Comparison of mean nearest-neighbour distance, Fermi velocity and formation energy across crystals that contain arsenic

The table below lists the mean nearest-neighbour distance, Fermi velocity and formation energy of 6 crystals that contain arsenic, as calculated with optB88-vdW in VASP 6.6.1.

| crystal | structure | mean nearest-neighbour distance (Å) | mean Fermi velocity (×10⁵ m/s) | formation energy (eV/atom) |
|---|---|---|---|---|
| ScGaAs2 | R-3m | 2.7261 | 4.73 | -0.554 |
| ZnPtAs2 | R3m | 2.4324 | 5.57 | -0.026 |
| MnAs | zinc blende | 2.4269 | 4.51 | 0.211 |
| Fe3As | Cu3Au type | 2.6064 | 2.87 | 0.054 |
| ZnRuAs2 | R3m | 2.3908 | 3.58 | 0.144 |
| MnAs | NiAs type | 2.5118 | 3.51 | -0.206 |

Of the crystals listed, MnAs (zinc blende) has the highest formation energy (0.211 eV/atom), while ScGaAs2 has the lowest formation energy (-0.554 eV/atom). Crystals with a higher formation energy are generally found to have a smaller mean nearest-neighbour distance, although the trend is not followed in every case. An exception to this is found in MnAs (zinc blende) and ZnRuAs2. The formation energy of MnAs (zinc blende) is higher (0.211 eV/atom against 0.144 eV/atom), yet its mean nearest-neighbour distance is larger, at 2.4269 Å compared with 2.3908 Å.